Calculated minimum optical phonon frequency and elastic constant C33 are tabulated for 10 crystals that contain copper. Calculations were done with SevenNet-l3i5 in SevenNet.

```
crystal            min. optical phonon at Γ (cm⁻¹)  C33 (GPa)
CuAgCl2 (P4/mmm)                              −104         59
LaTa2CuO7 (I-4m2)                               43        118
Mg3CuS4 (P-6m2)                                 49         95
Ni3CuSn2 (P6/mmm)                               81        231
Ce2CuO4 (I4/mmm)                                95        200
CuIr (P4/mmm)                                   99        234
CoCuPt2 (I-4m2)                                105        283
Co7Cu (P4/mmm)                                 115        198
Al4CuRh (I422)                                 116        175
Al3CuIr (P3m1)                                 125        283
```

Where the minimum optical phonon frequency is higher, the elastic constant C33 is usually higher as well. Against this trend, the elastic constant C33 of Al4CuRh (175 GPa) is lower than that of Ni3CuSn2 (231 GPa), even though the minimum optical phonon frequency of Al4CuRh (116 cm⁻¹) is higher than that of Ni3CuSn2 (81 cm⁻¹). The minimum optical phonon frequency ranges from −104 cm⁻¹ for CuAgCl2 to 125 cm⁻¹ for Al3CuIr. In the phonon table, an imaginary frequency is listed as a negative value. Such a mode means that the structure is unstable as given.